All 13 films with (110) faces in the table were calculated in FLEUR MaX-R8.1 with PBE, and the minimum direct gap and surface energy given are the resulting values.

| crystal | crystal structure | film | minimum direct gap (eV) | surface energy (J/m²) |
|---|---|---|---|---|
| Li3Sb(110) | Fm-3m | 18.5 Å | 0.945 | 0.536 |
| PbS(110) | rock salt | 12.7 Å | 1.202 | 0.281 |
| PbSe(110) | rock salt | 8.8 Å | 1.225 | 0.250 |
| CdTe(110) | zinc blende | 11.7 Å | 1.238 | 0.204 |
| AlSb(110) | zinc blende | 17.6 Å | 1.288 | 0.548 |
| CdS(110) | zinc blende | 10.5 Å | 1.545 | 0.355 |
| Na2Se(110) | antifluorite | 19.4 Å | 2.020 | 0.336 |
| Na2Te(110) | antifluorite | 15.5 Å | 2.087 | 0.266 |
| MgZnO2(110) | P4/mmm | 6.4 Å | 2.449 | 0.719 |
| KI(110) | CsCl type | 15.4 Å | 3.050 | 0.120 |
| NaH(110) | rock salt | 6.8 Å | 3.599 | 0.453 |
| Na2ClF(110) | P4/mmm | 13.3 Å | 4.994 | 0.034 |
| LiCl(110) | rock salt | 9.1 Å | 5.062 | 0.314 |

Set against each other, the minimum direct gap and the surface energy of these crystals show no clear connection. Na2ClF(110) and LiCl(110) have almost the same minimum direct gap (4.994 eV and 5.062 eV), but their surface energy differs clearly: 0.034 J/m² against 0.314 J/m².